The table below lists the calculated Young's modulus and minimum optical phonon frequency of 8 crystals of space group C2/m, obtained with GFN1-xTB in tblite. The mean atomic mass is not a calculated result: it follows directly from the formula.

| crystal | Young's modulus (GPa) | min. optical phonon at Γ (cm⁻¹) | mean atomic mass (u) |
|---|---|---|---|
| Ti5C2N3 | 314 | 187.53 | 30.5 |
| Ti3CN2 | 302 | 117.84 | 30.6 |
| ZrTi5N6 | 289 | 124.89 | 34.6 |
| IrRu3O8 | 176 | 137.57 | 52.0 |
| Ge4C | 96 | 51.33 | 60.5 |
| LiAg3I4 | 47 | 38.70 | 104.8 |
| ZrTi2MoS8 | 37 | -79.56 | 44.9 |
| NaAg4Br5 | 28 | 31.82 | 85.4 |

If the rows are compared pairwise, the one with the higher minimum optical phonon frequency usually also has the higher Young's modulus. Against the tendency, IrRu3O8 combines a higher minimum optical phonon frequency than Ti3CN2 (137.57 cm⁻¹ against 117.84 cm⁻¹) with a Young's modulus that is lower (176 GPa against 302 GPa). At the top of the range stands Ti5C2N3, with a Young's modulus of 314 GPa. At the bottom stands NaAg4Br5, with 28 GPa. Splitting the table helps. For the 3 crystals that contain nitrogen, the mean Young's modulus is 302 GPa, and for the remaining ones it is 77 GPa. Any negative value in this table marks an imaginary phonon frequency. From it we conclude that the structure, as given, is not stable.